Here we give calculated maximum shift of a host atom, outward shift of the neighbours and defect formation energy for 13 aluminium vacancies. All values come from PET-OMat-S+D3(BJ) runs in UPET 0.3.1.

```
crystal,crystal structure,defect,max. shift of a host atom (Å),mean outward shift of neighbours (Å),defect formation energy (eV)
Al3InO6,R3,"Al vacancy (site 1 of 3), cell of 39 atoms",0.4,0.2,11.6
Al2InP3,P3m1,"Al vacancy (site 2 of 2), cell of 23 atoms",0.3,-0.1,4.9
Al3In3Sb4As2,P3m1,"Al vacancy (site 2 of 3), cell of 47 atoms",0.6,-0.2,2.4
AlGaInP3,Cm,"Al vacancy, cell of 35 atoms",0.4,-0.3,4.7
Al2SeS,P-6m2,"Al vacancy (next to 1 Al and 3 S), cell of 31 atoms",1.3,-0.6,2.7
AlP,zinc blende,"Al vacancy, cell of 31 atoms",0.1,-0.1,5.4
Al5GaN6,P3m1,"Al vacancy (site 1 of 5), cell of 47 atoms",0.2,0.2,9.0
Al4GaInN6,Cm,"Al vacancy (site 2 of 4), cell of 35 atoms",0.3,0.2,9.5
GaAlP2,R3m,"Al vacancy, cell of 27 atoms",0.5,-0.1,3.0
AlSbSe3,P3m1,"Al vacancy, cell of 34 atoms",0.2,0.0,1.8
Al3Ga2InN6,Cm,"Al vacancy (site 2 of 3), cell of 35 atoms",0.3,0.2,9.5
AlIn3SbP3,Amm2,"Al vacancy, cell of 31 atoms",0.5,-0.4,2.9
AlInCdO4,R3m,"Al vacancy, cell of 27 atoms",0.2,0.2,11.6
```

On the whole, entries whose outward shift of the neighbours is larger also show a higher defect formation energy. The Al vacancy in AlSbSe3 runs against this trend: its outward shift of the neighbours is larger than that of the Al vacancy in AlGaInP3 (0.0 Å against -0.3 Å), yet its defect formation energy, at 1.8 eV, is lower than the 4.7 eV of the Al vacancy in AlGaInP3. Taken as a group, the 3 crystals that contain antimony have a mean defect formation energy of 2.4 eV, while the others have one of 7.2 eV. For the defect energies, atoms are exchanged with the pure elements, and every defect is neutral.